## Values of mean nearest-neighbour distance and minimum direct gap in films that contain germanium

We computed the mean nearest-neighbour distance and minimum direct gap of 11 films that contain germanium at the PBEsol level in the unnamed code, and the table gathers the values.

| crystal | crystal structure | film | mean nearest-neighbour distance (Å) | minimum direct gap (eV) |
|---|---|---|---|---|
| SiGeN2O(100) | P2_1 | 4.8 Å | 1.657 | 2.86 |
| GeO2(101) | rutile | 4.8 Å | 1.747 | 3.39 |
| Si5Ge3C2(010) | Cm | 3.5 Å | 2.027 | 0.79 |
| GeSn2C(100) | Pmn2_1 | 3.9 Å | 2.217 | 0.94 |
| CdGeAs2(110) | I-42d | 4.2 Å | 2.416 | 0.99 |
| Si2GeC(100) | Pmn2_1 | 6.8 Å | 1.975 | 0.76 |
| GeSn4Te5(100) | I4 | 4.9 Å | 2.821 | 0.24 |
| Hg5Ge3Pb2S5(11-20) | – | 9 Å, Pb at the surface | 2.541 | 0.95 |
| ScGe2SbTe5(010) | Cm | 8.9 Å | 2.780 | 0.42 |
| GeN2(001) | Pa-3 | 7.0 Å | 1.610 | 1.46 |
| Ge2Sn3C(11-20) | P3m1 | 4.1 Å | 2.354 | 0.63 |

The minimum direct gap and the mean nearest-neighbour distance largely run against each other here: a larger minimum direct gap usually comes with a smaller mean nearest-neighbour distance. One departure concerns CdGeAs2(110) and Si2GeC(100). With 0.99 eV, CdGeAs2(110) has a larger minimum direct gap than Si2GeC(100) with 0.76 eV, but its mean nearest-neighbour distance is larger: 2.416 Å compared with 1.975 Å. GeSn4Te5(100) has the largest mean nearest-neighbour distance in the table, at 2.821 Å, and GeN2(001) has the smallest mean nearest-neighbour distance, at 1.610 Å.